Computed elastic constant C11, formation energy and bulk modulus in crystals of three elements

This table holds 9 crystals of three elements. The elastic constant C11, formation energy and bulk modulus shown for each were calculated with MACE-MPA-0 in MACE 0.3.16.

| crystal | structure | C11 (GPa) | formation energy (eV/atom) | bulk modulus (GPa) |
|---|---|---|---|---|
| Zn5HgTe6 | P3m1 | 71.59 | −0.4351 | 44.53 |
| In2Fe3Mo3 | R-3m | 211.43 | 0.3004 | 150.83 |
| LuTaO4 | I-4m2 | 327.05 | −3.4443 | 169.73 |
| HfTiN2 | P-6m2 | 503.18 | −1.7264 | 261.39 |
| Co4AgPd3 | R-3m | 280.73 | 0.2053 | 163.48 |
| MgAu4Sn | F-43m | 88.81 | −0.1541 | 84.34 |
| Ba3Sc2O6 | I4/mmm | 137.99 | −3.1691 | 94.24 |
| HgPd3C | Pm-3m | 184.40 | 0.2036 | 133.81 |
| Fe3Co3Ni4 | P4mm | 328.96 | −0.0163 | 192.23 |

The highest elastic constant C11 in the table belongs to HfTiN2 (503.18 GPa), the lowest to Zn5HgTe6 (71.59 GPa). Sorted by bulk modulus, the crystals stand in exactly the same order as sorted by elastic constant C11, without exception.